## The distance to the site's neighbours and change in volume per atom of point defects in crystals that contain gallium

For 17 point defects in crystals that contain gallium, we calculated the distance to the site's neighbours and change in volume per atom with CHGNet 0.3.0, using the chgnet package. The results are collected in the table that follows.

| crystal | crystal structure | defect | mean distance to neighbours (Å) | change in volume (%) |
|---|---|---|---|---|
| Ga3AlN4 | Pm | 12.5% C | 1.9549 | 1.950 |
| VGaC2 | Cm | 10% W | 2.0615 | 1.266 |
| ScGa5N6 | R3 | O-doped, cell of 24 atoms | 2.0779 | 1.029 |
| Ga2O3 | C2/m | 8.33% Hg | 2.1370 | 3.898 |
| GaCuS2 | I-42d | Al-doped, cell of 32 atoms | 2.2999 | −0.188 |
| GaInAsP | R3m | Si-doped, cell of 28 atoms | 2.3398 | −0.328 |
| AlGaInP3 | C222_1 | Zn-doped, cell of 24 atoms | 2.3919 | 0.278 |
| AlGaIn2N4 | Pm | As-doped, cell of 32 atoms | 2.4821 | 4.462 |
| Al2Ga2InAs5 | R3m | Ge-doped, cell of 40 atoms | 2.4934 | 0.056 |
| AlGaIn2P4 | R3m | Hg-doped, cell of 32 atoms | 2.5729 | 1.594 |
| Al3GaP2N2 | Pm | Sb-doped, cell of 32 atoms | 2.5976 | 1.985 |
| Ga2In2As3P | R3m | 16.7% Ge | 2.6093 | −0.382 |
| GaIn3P4 | P-43m | S-doped, cell of 32 atoms | 2.6142 | 0.875 |
| GaAlSb2 | R3m | 14.3% Zn | 2.6536 | −0.635 |
| GaFe3 | Cu3Au type | Cd-doped, cell of 32 atoms | 2.6821 | 2.057 |
| GaRu | P4/mmm | 6.25% In, −1.5% biaxial strain in the (001) plane | 2.7093 | 1.506 |
| Ga2Cu | P4/mmm | 25% Pt, −0.75% biaxial strain in the (001) plane | 2.7159 | 1.585 |

In this table, the change in volume per atom and the distance to the site's neighbours show no clear relation to each other. No crystal here exceeds Ga2Cu with 25% Pt in distance to the site's neighbours, which reaches 2.7159 Å, and none falls below Ga3AlN4 with 12.5% C, at 1.9549 Å.